# Mean nearest-neighbour distance and surface energy of films that contain lithium

This table contains calculated values of mean nearest-neighbour distance and surface energy for 11 films that contain lithium. The calculations used CHGNet 0.3.0 and were carried out in the chgnet package.

```
crystal,crystal structure,film,mean nearest-neighbour distance (Å),surface energy (J/m²)
LiGaTe2(110),I-42d,9.1 Å,2.61,0.18
Li3PS4(100),I-42m,8.3 Å,2.16,0.24
LiScS2(11-20),P-6m2,4.3 Å,2.47,0.32
Li2VAlO4(100),Pmmn,6.0 Å,1.87,0.40
Li2PdO2(010),Immm,7.6 Å,1.97,0.41
LiCoO2(11-20),R-3m,8.5 Å,1.93,0.78
LiNbS2(11-20),P6_3/mmc,5.0 Å,2.43,0.81
LiTaO3(11-20),R3c,5.1 Å,1.88,0.82
Li2TiCoO4(010),C2/m,7.4 Å,1.93,0.82
LiSiNO(100),Pca2_1,10.5 Å,1.71,1.20
LiAlO2(11-20),R-3m,7.0 Å,1.88,1.51
```

The largest value of mean nearest-neighbour distance is found for LiGaTe2(110), the smallest for LiSiNO(100). The two values are 2.61 Å and 1.71 Å. On the whole, mean nearest-neighbour distance decreases as surface energy increases. Entries with a higher surface energy mostly show a smaller mean nearest-neighbour distance. Compare Li2TiCoO4(010) (surface energy 0.82 J/m², mean nearest-neighbour distance 1.93 Å) with Li2VAlO4(100) (surface energy 0.40 J/m², mean nearest-neighbour distance 1.87 Å). Here the crystal with the higher surface energy has the larger mean nearest-neighbour distance. LiNbS2(11-20) and Li2PdO2(010) also run counter to the tendency. Of the two, LiNbS2(11-20) has the higher surface energy (0.81 J/m² versus 0.41 J/m²), while its mean nearest-neighbour distance is larger (2.43 Å versus 1.97 Å). LiNbS2(11-20) and Li2TiCoO4(010) have nearly the same surface energy (0.81 J/m² and 0.82 J/m²) but clearly different mean nearest-neighbour distances (2.43 Å and 1.93 Å).